The table below lists the mean nearest-neighbour distance and work function of 8 films with (10-10) faces that contain nitrogen. All values were calculated with LDA in Quantum ESPRESSO.

```
crystal        crystal structure    film  mean nearest-neighbour distance (Å)  work function (eV)
Sc2VN3(10-10)              P-3m1   7.9 Å                               2.0105                3.16
ZrN(10-10)             NiAs type   8.2 Å                               2.2096                3.61
NbN(10-10)             NiAs type  10.2 Å                               2.1389                3.99
ZrTiN2(10-10)               R-3m   5.3 Å                               1.9728                4.04
Hf3CN2(10-10)              P-3m1   5.5 Å                               2.0507                4.04
Hf2CN(10-10)                R-3m   5.5 Å                               2.0578                4.22
TiMoN2(10-10)              P-3m1   7.3 Å                               2.0548                4.54
TaMoN2(10-10)              P-3m1   7.4 Å                               2.1097                4.67
```

The mean nearest-neighbour distance does not appear to depend in any clear way on the work function for these crystals. At 2.2096 Å, ZrN(10-10) tops the table in mean nearest-neighbour distance, while ZrTiN2(10-10) sits at the bottom with 1.9728 Å.